**Crystals that contain nitrogen: calculated Fermi velocity and density of states near the Fermi level**

Using PBE in GPAW, we calculated the Fermi velocity and density of states near the Fermi level of 9 crystals that contain nitrogen, which the table below summarizes. The crystal structures had been relaxed with PBEsol before these calculations. Unlike the other columns, the mean atomic mass is derived from the formula rather than calculated.

| crystal | mean atomic mass (u) | mean Fermi velocity (×10⁵ m/s) | DOS within 0.2 eV of the Fermi level (states/eV per atom) |
|---|---|---|---|
| WN (wurtzite) | 99 | 4.0 | 0.673 |
| CeHfN2 (P4/mmm) | 87 | 4.1 | 0.691 |
| TaMoN2 (P3m1) | 76 | 2.9 | 0.642 |
| ZrWN2 (R-3m) | 76 | 6.3 | 0.443 |
| HfMoN2 (P-6m2) | 76 | 4.7 | 0.446 |
| TaNbCN (R3m) | 75 | 7.9 | 0.295 |
| ZrHfN2 (P4/mmm) | 74 | 10.1 | 0.309 |
| ZrNbN2 (P3m1) | 53 | 2.9 | 0.710 |
| Ni2NCl (P3m1) | 42 | 2.5 | 0.773 |

A higher Fermi velocity is, in most cases, accompanied by a lower density of states near the Fermi level. Compared with TaMoN2, CeHfN2 has a higher Fermi velocity (4.1 ×10⁵ m/s against 2.9 ×10⁵ m/s) but a higher density of states near the Fermi level (0.691 states/eV per atom against 0.642 states/eV per atom), contrary to the trend. Values of the density of states near the Fermi level lie between 0.295 states/eV per atom, for TaNbCN, and 0.773 states/eV per atom, for Ni2NCl.